Table of crystals of space group Imm2 that contain carbon with their minimum optical phonon frequency and transverse speed of sound

Below you'll find minimum optical phonon frequency and transverse speed of sound for 10 crystals of space group Imm2 that contain carbon. These are calculated values (PBEsol, run in the unnamed plane-wave code).

| crystal | min. optical phonon at Γ (cm⁻¹) | transverse speed of sound (km/s) |
|---|---|---|
| HfTaWC3 | 93.0 | 3.85 |
| HfTaMoC3 | 111.8 | 4.08 |
| TiTaWC3 | 112.3 | 4.33 |
| HfTa2Nb2C5 | 114.5 | 4.38 |
| HfTaNbC3 | 141.4 | 4.31 |
| ZrV2CN2 | 144.5 | 4.71 |
| Ge2SnC3 | 149.9 | 4.43 |
| ZrNb2CN2 | 150.4 | 4.66 |
| TiTaNbC3 | 168.9 | 4.85 |
| TiTaVC3 | 178.5 | 4.98 |

Crystals with a higher minimum optical phonon frequency mostly have a higher transverse speed of sound as well, though not in every case. A case that breaks the pattern is HfTaNbC3. Its minimum optical phonon frequency is higher than that of TiTaWC3 (141.4 cm⁻¹ vs. 112.3 cm⁻¹), and still its transverse speed of sound is lower, 4.31 km/s against 4.33 km/s for TiTaWC3.